Crystals that contain tin and their Debye temperature, Poisson's ratio and mean nearest-neighbour distance

The table below lists Debye temperature, Poisson's ratio and mean nearest-neighbour distance for 13 crystals that contain tin. All values are calculated, using MACE-MPA-0 in MACE 0.3.16.

\begin{tabular}{lrrr}
\hline
crystal & elastic Debye temperature (K) & Poisson's ratio & mean nearest-neighbour distance (Å) \\
\hline
Ca12SiSn3O4 (Im-3m) & 416.10 & 0.21 & 2.623 \\
Li4Mg2SiSn (Cmm2) & 399.02 & 0.23 & 2.728 \\
HfSi2Ge2Sn3O16 (Pmm2) & 631.24 & 0.27 & 1.876 \\
SrTi2SnO6 (Fm-3m) & 608.92 & 0.28 & 2.136 \\
ZrSiSn2O8 (C2/m) & 606.25 & 0.28 & 1.924 \\
KSn2BiO6 (P4/mmm) & 449.39 & 0.28 & 2.201 \\
Nb6HgSn (Pm-3) & 320.20 & 0.28 & 2.730 \\
GeSnO4 (P2\_1/c) & 607.18 & 0.29 & 1.934 \\
Cd2SiSnN4 (Pc) & 404.31 & 0.32 & 1.969 \\
Na2SnBi5 (I4/mmm) & 131.88 & 0.35 & 3.485 \\
CuAgSnBi (P3m1) & 156.85 & 0.36 & 2.745 \\
Sn2Te3S (R-3m) & 118.15 & 0.36 & 2.835 \\
ZnCdSn2Sb4 (Aem2) & 148.58 & 0.37 & 2.724 \\
\hline
\end{tabular}

Of all these crystals, Na2SnBi5 has the largest mean nearest-neighbour distance and HfSi2Ge2Sn3O16 the smallest. The values are 3.485 Å and 1.876 Å. Mean nearest-neighbour distance and Debye temperature tend to go opposite ways. Where the mean nearest-neighbour distance is larger, the Debye temperature is usually lower.

It doesn't hold for every pair. SrTi2SnO6 has a mean nearest-neighbour distance of 2.136 Å and ZrSiSn2O8 one of 1.924 Å. Still, the Debye temperature of SrTi2SnO6 (608.92 K) is higher than that of ZrSiSn2O8 (606.25 K). Li4Mg2SiSn and CuAgSnBi are close in mean nearest-neighbour distance (2.728 Å, 2.745 Å) but not in Debye temperature (399.02 K, 156.85 K).